# Computed mean nearest-neighbour distance and lattice parameter c for crystals of space group P-62m that contain aluminium

For 6 crystals of space group P-62m that contain aluminium, the mean nearest-neighbour distance and lattice parameter c were calculated with LAK, using VASP 6.6.1, and are collected in the table.

```
crystal  mean nearest-neighbour distance (Å)   c (Å)
Al                                      2.74  2.8223
Al2Ni                                   2.51  2.8588
Al2Pd                                   2.63  2.9785
Al2Ir                                   2.57  2.9884
HfAlNi                                  2.58  3.4550
YAlNi                                   2.71  3.9605
```

Across the table, the lattice parameter c shows no clear dependence on the mean nearest-neighbour distance.